Calculated minimum direct gaps of crystals of three elements

Calculations with AM05 in Quantum ESPRESSO gave the minimum direct gaps shown here. The table contains 7 crystals of three elements. The crystal structures had been relaxed with PBE before these calculations. No calculation was needed for the mean atomic mass. The formula determines it.

| crystal | structure | minimum direct gap (eV) | mean atomic mass (u) |
|---|---|---|---|
| SiGeO4 | R-3m | 3.7 | 27.5 |
| Al4Sb3As | P-43m | 0.8 | 68.5 |
| BiSbO4 | I4_1/a | 2.3 | 65.8 |
| Zn4CdSe5 | I-4m2 | 0.9 | 76.9 |
| TiSiO4 | P-6m2 | 3.9 | 23.3 |
| LaVO4 | I4_1/amd | 3.0 | 42.3 |
| TiSi2C3 | P3m1 | 1.1 | 23.3 |

TiSiO4 has the largest minimum direct gap, with 3.9 eV. Al4Sb3As has the smallest, with 0.8 eV. In most cases, the crystal with the larger minimum direct gap has the lower mean atomic mass. Some pairs break this pattern.

LaVO4 and TiSi2C3 form an exception. The minimum direct gap of LaVO4 is 3.0 eV, against 1.1 eV for TiSi2C3. The mean atomic mass of LaVO4 is 42.3 u, which is higher than the 23.3 u of TiSi2C3. For the 4 crystals that contain oxygen, the minimum direct gap averages 3.2 eV. For all others it averages 0.9 eV.